Memo on minimum optical phonon frequency and mean nearest-neighbour distance of crystals of space group P-3m1

Below are the minimum optical phonon frequency and mean nearest-neighbour distance for 17 crystals of space group P-3m1. All values come from PET-OMAD-S calculations that I ran in UPET.

```
crystal     min. optical phonon at Γ (cm⁻¹)  mean nearest-neighbour distance (Å)
CrW2O9                               -257.1                               1.8432
Zr8Mo4CN3                             -73.9                               2.4207
Al2Cu                                 -49.8                               2.5543
ZrTa                                  -46.2                               2.9663
W2TeO9                                -30.9                               1.8988
Cs2PtGe2                              -25.4                               2.7952
Cs2AlCuCl6                             18.7                               2.5976
Ba2TiSbS6                              19.3                               2.6392
CaPb2Bi2                               33.5                               3.2347
HgPb2Te3                               38.9                               3.1219
NbGaTe2                                56.7                               2.8945
Pt3Si2                                 57.6                               2.4583
GaIn2Te3                               61.6                               3.0019
Bi2O3                                  62.6                               2.3761
ScAlInN3                               85.2                               2.1743
NbGaC2                                 88.2                               2.0587
ZnAl2                                 105.5                               2.7503
```

Knowing the minimum optical phonon frequency of a crystal in this set tells me little about its mean nearest-neighbour distance.

For the table of phonon frequencies, the convention I follow is that a negative number marks an imaginary frequency. An imaginary frequency indicates that this form of the structure is not stable.